## Outward shift of the neighbours and maximum shift of a host atom across point defects in crystals that contain nitrogen

The table lists 10 point defects in crystals that contain nitrogen with their outward shift of the neighbours and maximum shift of a host atom. All values come from PET-OMat-S+D3(BJ) calculations run in UPET 0.3.1.

| crystal | crystal structure | defect | mean outward shift of neighbours (Å) | max. shift of a host atom (Å) |
|---|---|---|---|---|
| Si3Ge3N8 | P-6 | N vacancy (next to 3 Ge), cell of 27 atoms | -0.099 | 0.1 |
| Si2GeN4 | I-42d | Si-on-Ge antisite, cell of 28 atoms | -0.092 | 0.1 |
| Al5GaN6 | P3m1 | Al-on-Ga antisite, cell of 48 atoms | -0.050 | 0.1 |
| SiGeSnN4 | P2_1/m | Ge vacancy, cell of 27 atoms | 0.022 | 0.2 |
| AlGa2P2N | Imm2 | N vacancy, cell of 29 atoms | 0.077 | 0.3 |
| Si3N4 | I-43d | Si vacancy, cell of 27 atoms | 0.127 | 0.2 |
| GaAlN2 | Pmc2_1 | Al vacancy, cell of 31 atoms | 0.178 | 0.2 |
| Al2GaN3 | P3m1 | Al vacancy (site 1 of 4), cell of 47 atoms | 0.181 | 0.2 |
| Al3Ga2InN6 | Cm | Al vacancy (site 1 of 3), cell of 35 atoms | 0.201 | 0.3 |
| AlIn7N8 | P-42m | N vacancy (next to 1 Al), cell of 31 atoms | 0.297 | 0.3 |

In the table, the N vacancy in AlIn7N8 has the largest outward shift of the neighbours. That value is 0.297 Å. At the other end sits the N vacancy in Si3Ge3N8, with -0.099 Å. Now compare the outward shift of the neighbours with the maximum shift of a host atom. Crystals whose outward shift of the neighbours is larger mostly have a larger maximum shift of a host atom too. This is a tendency, not a strict rule. Not every pair follows this. For the Al vacancy in Al2GaN3, the outward shift of the neighbours is 0.181 Å, above the 0.077 Å of the N vacancy in AlGa2P2N. But the maximum shift of a host atom of the Al vacancy in Al2GaN3 is 0.2 Å, which is smaller than the 0.3 Å of the N vacancy in AlGa2P2N.